We ran PET-OMat-S calculations in UPET on 11 crystals of space group P-43m, and the table shows the resulting Young's modulus, density, Debye temperature and longitudinal speed of sound.

```
crystal      Young's modulus (GPa)  density (g/cm³)  elastic Debye temperature (K)  longitudinal speed of sound (km/s)
GaIn3Bi4                     34.19             6.69                            137                                2.69
Cd4TeS3                      41.62             4.90                            194                                3.72
Mg4Se3S                      43.11             2.93                            264                                4.82
MgZn3Te4                     47.28             4.93                            204                                3.62
GaIn3As4                     68.65             5.27                            246                                4.06
Ge3As4                       68.86             5.08                            268                                3.95
Al4Sb3As                     75.65             4.00                            298                                4.80
Sc4Au4GeSn3                 105.42             8.61                            256                                4.09
Ge5C3                       215.66             5.63                            534                                6.58
Nb4Co4SiGe3                 236.20             7.65                            462                                6.30
SiSn3C4                     243.65             6.10                            545                                6.73
```

Looking at the Young's modulus, the values span from 34.19 GPa for GaIn3Bi4 to 243.65 GPa for SiSn3C4. The Young's modulus and the Debye temperature broadly move together here, with a higher Young's modulus typically paired with a higher Debye temperature.

GaIn3As4 and Mg4Se3S break the pattern: GaIn3As4 has the higher Young's modulus of the two (68.65 GPa versus 43.11 GPa), and still its Debye temperature (246 K) is lower than that of Mg4Se3S (264 K). Likewise, Sc4Au4GeSn3 has a higher Young's modulus than Ge3As4, with 105.42 GPa against 68.86 GPa, and still its Debye temperature of 256 K is lower than the 268 K found for Ge3As4. For the 4 crystals that contain germanium, the Young's modulus averages 156.53 GPa, whereas the other crystals come to 79.16 GPa on average.